## Point defects in crystals that contain sulfur: outward shift of the neighbours and defect formation energy

For 9 point defects in crystals that contain sulfur, we calculated the outward shift of the neighbours and defect formation energy with MACE-MPA-0+D3(BJ), using MACE 0.3.16, and collect the results here.

| crystal | crystal structure | defect | mean outward shift of neighbours (Å) | defect formation energy (eV) |
|---|---|---|---|---|
| AlGaS3 | R3c | S-on-Al antisite, cell of 40 atoms | 0.07 | 4.487 |
| In4Se3S | P3m1 | In-on-S antisite, cell of 32 atoms | −0.05 | 2.262 |
| SnS2 | CdI2 type | S-on-Sn antisite, cell of 27 atoms | −0.13 | 3.926 |
| Mo2TeSe2S | P3m1 | Mo vacancy (next to 3 Se and 3 Te), +1.6% biaxial strain in the (0001) plane, cell of 23 atoms | −0.12 | 2.788 |
| Hf2SeS3 | P3m1 | Se vacancy, cell of 23 atoms | 0.11 | 3.142 |
| Ti2Sn2SeS7 | P3m1 | Sn-on-Ti antisite (next to 6 S), cell of 36 atoms | 0.11 | 2.645 |
| Al4Se3S | P3m1 | Al vacancy (site 1 of 4), cell of 31 atoms | −0.67 | 2.386 |
| Ga3InSe2S2 | P3m1 | S-on-Se antisite (next to 3 In), cell of 32 atoms | −0.03 | −0.375 |
| ZnCdP2S6 | C2 | P-on-S antisite (site 2 of 3), cell of 30 atoms | −0.06 | 1.752 |

In this set, the defect formation energy is highest for the S-on-Al antisite in AlGaS3 (4.487 eV) and lowest for the S-on-Se antisite in Ga3InSe2S2 (−0.375 eV). In this table, defect formation energy and outward shift of the neighbours show no clear relation. Mean defect formation energy: 2.141 eV for the 6 crystals that contain selenium, 3.388 eV for the others. Each defect is neutral, with its energy given for atoms exchanged with the pure elements.